# Carbon-doped crystals compared by substitution energy, distance to the site's neighbours and change in volume per atom

For 17 carbon-doped crystals, the table gives substitution energy, distance to the site's neighbours and change in volume per atom. Everything in it was computed with SevenNet-l3i5 in SevenNet.

```
crystal     crystal structure                                                               defect  substitution energy (eV)  mean distance to neighbours (Å)  change in volume (%)
Al2GaN3                  P3m1                                            C-doped, cell of 48 atoms                     3.380                           1.9236                   0.5
CaGaN                  P4/nmm                                            C-doped, cell of 24 atoms                     3.170                           1.8852                   1.3
YSc2N3                  P-3m1                                            C-doped, cell of 36 atoms                     3.126                           2.3142                   0.6
AlB5N6                     Cm                                            C-doped, cell of 48 atoms                     2.894                           1.6207                   0.5
BaCa3Zn2N4               Amm2                                            C-doped, cell of 30 atoms                     2.863                           1.8569                   1.2
Sc3InN4                P4/mmm                                            C-doped, cell of 32 atoms                     2.800                           2.2871                   0.5
AlGa5N6                    R3                                            C-doped, cell of 48 atoms                     2.650                           1.9432                   0.5
SiGe3                    P3m1                                            C-doped, cell of 32 atoms                     2.533                           2.0965                  −2.2
Al2PN                    P3m1                                            C-doped, cell of 36 atoms                     2.382                           1.9945                   0.3
InN                  wurtzite  C-doped, −1.5% biaxial strain in the (0001) plane, cell of 36 atoms                     2.285                           2.1318                   0.1
ScInN2                   R-3m                                            C-doped, cell of 28 atoms                     2.001                           2.2997                   0.3
Hf3ZnN                   Cmcm                                            C-doped, cell of 30 atoms                     1.594                           2.2626                   0.5
HfTi4N5                  R-3m                                            C-doped, cell of 40 atoms                     1.449                           2.1404                   0.3
Al3B2As3P2                R3m                                            C-doped, cell of 30 atoms                     1.041                           1.6172                  −3.1
TaN                 NiAs type                                            C-doped, cell of 36 atoms                     1.011                           2.2000                   0.3
WMo3N4                  P-3m1                                            C-doped, cell of 32 atoms                     0.320                           2.1541                   0.3
Re2N                 P6_3/mmc                                            C-doped, cell of 24 atoms                     0.086                           2.1822                   0.2
```

Going up in substitution energy, the change in volume per atom mostly goes up as well: a higher substitution energy tends to come with a larger change in volume per atom. A case that breaks the pattern is C-doped SiGe3. Its substitution energy is higher than that of C-doped HfTi4N5 (2.533 eV vs. 1.449 eV), and still its change in volume per atom is smaller, −2.2 % against 0.3 % for C-doped HfTi4N5. These are neutral defects, with energies given for atom exchange with the pure elements.